Table of band gap, density and mean nearest-neighbour distance for crystals of three elements

The 9 crystals of three elements in this table are compared by band gap, density and mean nearest-neighbour distance. The calculations used WC and were run in SIESTA. The mean atomic mass is not a calculated result. It follows directly from the chemical formula. The band gaps given here were calculated with WC and are therefore usually smaller than measured ones.

| crystal | structure | mean atomic mass (u) | band gap (eV) | density (g/cm³) | mean nearest-neighbour distance (Å) |
|---|---|---|---|---|---|
| Na6S5O | P3 | 26.2 | 0.804 | 2.000 | 2.281 |
| MgZr3Si4 | Imm2 | 51.3 | 0.000 | 4.844 | 2.568 |
| Rb2PtC2 | P-3m1 | 78.0 | 1.110 | 5.076 | 2.158 |
| AlGa2N3 | Cm | 34.7 | 2.373 | 5.154 | 1.920 |
| Zn3BiP | Pmm2 | 87.2 | 0.000 | 6.664 | 2.513 |
| ZrHfGe2 | Pmmn | 103.7 | 0.000 | 9.214 | 2.732 |
| TaMo7N8 | P3m1 | 60.3 | 0.000 | 9.962 | 2.158 |
| HfNiGe2 | Pmmn | 95.6 | 0.000 | 10.267 | 2.496 |
| Ta5CrC6 | Cmmm | 85.7 | 0.000 | 13.262 | 2.169 |

- With some exceptions, the crystals with larger mean nearest-neighbour distances are those with smaller band gaps.
- The tendency does not hold for Na6S5O and TaMo7N8. The mean nearest-neighbour distance of Na6S5O, 2.281 Å, is larger than that of TaMo7N8, 2.158 Å, but its band gap, 0.804 eV, is larger than the 0.000 eV of TaMo7N8.
- With mean nearest-neighbour distances of 2.158 Å and 2.169 Å, Rb2PtC2 and Ta5CrC6 are almost equal in mean nearest-neighbour distance. Their band gaps, 1.110 eV and 0.000 eV, are not.